### Mean nearest-neighbour distance and surface energy in films with (100) faces

For 10 films with (100) faces, mean nearest-neighbour distance and surface energy were calculated with MACE-MPA-0, using MACE. The table gives the results.

| crystal | crystal structure | film | mean nearest-neighbour distance (Å) | surface energy (J/m²) |
|---|---|---|---|---|
| HfTi5N6(100) | C2/m | 13.6 Å | 2.08 | 2.52 |
| HfPtGe2(100) | Pmn2_1 | 5.8 Å | 2.62 | 1.28 |
| Si2GeC(100) | Pmn2_1 | 10.0 Å | 2.01 | 0.78 |
| Y2Si3N4O3(100) | P-42_1m | 11.4 Å | 1.77 | 2.23 |
| HfNi2Si2(100) | I4/mmm | 7.4 Å | 2.35 | 2.05 |
| IrO2(100) | rutile | 9.1 Å | 1.97 | 1.73 |
| Ga3In2As5(100) | C2 | 4.6 Å | 2.58 | 0.69 |
| ZrGeO4(100) | Cmmm | 6.6 Å | 1.91 | 0.52 |
| TiSi(100) | Pnma | 9.7 Å | 2.44 | 2.29 |
| La2NiS4(100) | I4/mmm | 7.0 Å | 2.53 | 0.44 |

No clear link between surface energy and mean nearest-neighbour distance appears here. HfPtGe2(100) has the largest mean nearest-neighbour distance in the table, 2.62 Å. Y2Si3N4O3(100) has the smallest, 1.77 Å.